Exercise: lattice parameter a, band gap and effective hole mass for a set of crystals of space group I-42d that contain tellurium

Here 13 crystals of space group I-42d that contain tellurium are set out with their lattice parameter a, band gap and effective hole mass. None of these figures is measured: each was computed with r2SCAN in VASP 6.6.1.

```
crystal,a (Å),band gap (eV),hole mass (mₑ)
Sc2SnTe,6.513,0.56,0.881
Lu2SnTe,6.695,0.55,0.544
NaGaTe2,7.147,1.96,0.425
Be2TeSe,5.418,2.62,0.424
Al2TeC,5.450,1.07,0.412
LiInTe2,6.489,1.92,0.390
LiGaTe2,6.366,2.07,0.363
AlCuTe2,6.041,1.67,0.324
AlAgTe2,6.370,1.68,0.310
MgHgTe2,6.501,1.23,0.265
GaCuTe2,6.032,0.72,0.170
GaAgTe2,6.358,0.71,0.163
AgInTe2,6.515,0.53,0.144
```

In this table there is no clear relation between the band gap and the effective hole mass.